We report the density and lattice parameter a of 18 crystals of the Cu3Au type. Each value was calculated with PBE, as implemented in VASP.

| crystal | density (g/cm³) | a (Å) |
|---|---|---|
| YTi3 | 4.8 | 4.33 |
| ZnS3 | 4.0 | 4.08 |
| Sc3W | 6.3 | 4.37 |
| W3N | 16.2 | 3.87 |
| Ag3Au | 12.1 | 4.14 |
| AlNi3 | 7.4 | 3.57 |
| Ti3Br | 5.5 | 4.09 |
| TiAs3 | 6.2 | 4.17 |
| Nb3Pb | 10.4 | 4.27 |
| TiB3 | 4.1 | 3.18 |
| Hf3H | 11.8 | 4.23 |
| Mg3Be | 1.8 | 4.22 |
| SnS3 | 4.5 | 4.28 |
| Y3Nb | 5.5 | 4.78 |
| RuSb3 | 8.5 | 4.49 |
| Ca3Tc | 3.3 | 4.78 |
| Sm3Ta | 9.3 | 4.83 |
| Zn3Cl | 4.8 | 4.31 |

The lattice parameter a and the density show no clear relation in this set. Although their lattice parameter a is almost equal, at 4.14 Å for Ag3Au and 4.09 Å for Ti3Br, the two differ clearly in density: 12.1 g/cm³ against 5.5 g/cm³. The lattice parameter a is largest for Sm3Ta (4.83 Å) and smallest for TiB3 (3.18 Å).